Electron affinity and band gap across films with (11-20) faces

Below are electron affinity and band gap of 7 films with (11-20) faces. The values come from HSE06 calculations run in VASP 6.6.1. Before this step, each structure was relaxed with PBE.

```json
[
  {"crystal": "SnC(11-20)", "crystal structure": "wurtzite", "film": "5.4 Å, H-capped", "electron affinity (eV)": 1.72, "band gap (eV)": 3.836},
  {"crystal": "ScAlN2(11-20)", "crystal structure": "P3m1", "film": "5.0 Å", "electron affinity (eV)": 2.20, "band gap (eV)": 2.687},
  {"crystal": "AlP(11-20)", "crystal structure": "wurtzite", "film": "7.8 Å", "electron affinity (eV)": 3.68, "band gap (eV)": 2.670},
  {"crystal": "LuF3(11-20)", "crystal structure": "P-3m1", "film": "5.8 Å", "electron affinity (eV)": 1.46, "band gap (eV)": 8.410},
  {"crystal": "Cd2SeS(11-20)", "crystal structure": "R3m", "film": "8.6 Å", "electron affinity (eV)": 4.04, "band gap (eV)": 2.421},
  {"crystal": "MgCdS2(11-20)", "crystal structure": "P3m1", "film": "6.2 Å", "electron affinity (eV)": 3.32, "band gap (eV)": 3.551},
  {"crystal": "GeSnTeSe(11-20)", "crystal structure": "R3m", "film": "8.5 Å", "electron affinity (eV)": 3.87, "band gap (eV)": 1.174}
]
```

At the top of the band gap range is LuF3(11-20) with 8.410 eV. At the bottom is GeSnTeSe(11-20) with 1.174 eV. Crystals with a larger band gap mostly have a smaller electron affinity. Cd2SeS(11-20) and GeSnTeSe(11-20) go against this tendency. Cd2SeS(11-20) has the larger band gap (2.421 eV against 1.174 eV), yet its electron affinity is larger: 4.04 eV against 3.87 eV.